**Crystals that contain palladium: formation energy and volume per atom**

For 10 crystals that contain palladium, formation energy and volume per atom were calculated with PBE, using the unnamed plane-wave code. The results are tabulated below. The mass column is derived from the formula alone.

```
crystal        structure  mean atomic mass (u)  formation energy (eV/atom)  volume per atom (Å³)
Pd4Si3Ge              R3                    73                     −0.3595                14.972
LaInPd             P-62m                   120                     −0.8060                24.557
HfZn2AuPd4          R-3m                   116                     −0.5137                16.115
Co2PdPtSi2Ge2         Pm                    78                     −0.4464                14.191
CoPd                R-3m                    83                      0.1044                13.382
Co2PdPtSiGe3          Pm                    83                     −0.4036                14.556
In3CuAu2PdSn          Pm                   128                     −0.2099                20.554
Pd2PtRuSi8          Pmm2                    61                     −0.3195                15.942
Fe5CoPd3Rh          P4mm                    76                     −0.0307                13.322
Mn2Fe2Co2PdPt        R3m                    80                      0.0551                13.390
```

The largest volume per atom in the table belongs to LaInPd (24.557 Å³), the smallest to Fe5CoPd3Rh (13.322 Å³). Crystals with a larger volume per atom mostly have a lower formation energy. An exception: In3CuAu2PdSn has a larger volume per atom than Co2PdPtSi2Ge2 (20.554 Å³, 14.191 Å³), while its formation energy of −0.2099 eV/atom is higher than the −0.4464 eV/atom of Co2PdPtSi2Ge2.

With PBE, volumes usually come out slightly above measured values, and densities slightly below. These calculations do not show whether every one of these crystals can be made. Some exist only on paper.